### A survey of surface energy, band gap and electron affinity in films that contain sodium

Here we compare 7 films that contain sodium in terms of their surface energy, band gap and electron affinity. The values were computed with PBE, using Quantum ESPRESSO.

```
crystal         crystal structure    film  surface energy (J/m²)  band gap (eV)  electron affinity (eV)
K2NaCl3(110)               I4/mmm  12.4 Å                   0.09            4.8                    1.43
K4NaCl5(11-20)               R-3m   4.4 Å                   0.21            4.5                    1.58
NaH(001)                rock salt  12.0 Å                   0.20            3.3                    0.91
RbNaHI(110)                  P4mm   9.2 Å                   0.07            3.1                    1.48
Na4SnS4(001)              P-42_1c  10.5 Å                   0.35            2.0                    3.83
Na2Se(110)           antifluorite   9.7 Å                   0.33            2.0                    2.59
Na3Sb(0001)              P6_3/mmc  19.1 Å                   0.26            0.5                    2.35
```

The surface energy is highest for Na4SnS4(001) (0.35 J/m²) and lowest for RbNaHI(110) (0.07 J/m²). On the whole, the electron affinity is larger in crystals whose surface energy is higher, although not in every case. One exception is NaH(001): its surface energy of 0.20 J/m² is higher than that of RbNaHI(110) (0.07 J/m²), but its electron affinity, 0.91 eV, is smaller than the 1.48 eV of RbNaHI(110).